Crystals of space group Pm: density and volume per atom

Using SevenNet 0.13.0 with SevenNet-l3i5, we calculated the density and volume per atom of 8 crystals of space group Pm. The table summarises these values. The mean atomic mass is not a calculated result. It follows directly from the chemical formula.

```
crystal        density (g/cm³)  mean atomic mass (u)  volume per atom (Å³)
Si3Ge3N8                 4.229                 29.59                 11.62
Co8CuAg2Ir              10.301                 78.58                 12.67
HfCoNi2Si4               7.051                 58.39                 13.75
HfTiNb3Ru5              10.459                101.04                 16.04
HfV3O8                   3.579                 38.28                 17.76
ScZrHf2Si2Ge2            7.914                 86.82                 18.22
Ag2PdSn                 10.015                110.22                 18.27
AlIn3Sb4                 5.113                107.31                 34.85
```

There is a general tendency for the volume per atom to be larger in crystals whose mean atomic mass is higher. An exception appears with Co8CuAg2Ir and HfV3O8. The volume per atom of Co8CuAg2Ir is smaller (12.67 Å³, against 17.76 Å³ for HfV3O8), even though Co8CuAg2Ir has the higher mean atomic mass (78.58 u, against 38.28 u). These calculations are silent on whether the crystals can be made in practice. Several of them may exist only on paper.